Results for crystals that contain selenium: elastic constant C13, entropy at 298 K and transverse speed of sound

The following 11 crystals that contain selenium are shown with elastic constant C13, entropy at 298 K and transverse speed of sound. The calculations used PBEsol and were run in VASP 6.6.1.

| crystal | C13 (GPa) | entropy at 298 K (J/(K·mol of atoms)) | transverse speed of sound (km/s) |
|---|---|---|---|
| TiSe (WC type) | 90 | 26.1 | 3.77 |
| ZrSe (WC type) | 102 | 29.6 | 3.32 |
| MgSe (R3m) | 35 | 32.9 | 2.12 |
| SiSe2 (I-42d) | 22 | 33.3 | 1.95 |
| LuBSe3 (R-3c) | 45 | 36.7 | 2.02 |
| MgCdSe2 (R3m) | 35 | 37.8 | 1.83 |
| GeSe2 (I-42d) | 21 | 39.4 | 1.53 |
| Cd2SeS (P3m1) | 41 | 39.9 | 1.74 |
| BaSe3 (P-42_1m) | 22 | 43.3 | 2.01 |
| Cd2TeSe (I-42d) | 41 | 45.5 | 1.60 |
| Cd4Te3Se (P-4m2) | 38 | 46.5 | 1.58 |

Where the entropy at 298 K is higher, the transverse speed of sound is mostly lower. One exception is BaSe3 against MgCdSe2. BaSe3 has the higher entropy at 298 K (43.3 J/(K·mol of atoms) against 37.8 J/(K·mol of atoms)), but its transverse speed of sound is higher: 2.01 km/s against 1.83 km/s. The transverse speed of sound ranges from 1.53 km/s for GeSe2 to 3.77 km/s for TiSe. The mean transverse speed of sound is 1.69 km/s for the 4 crystals that contain cadmium and 2.39 km/s for the rest.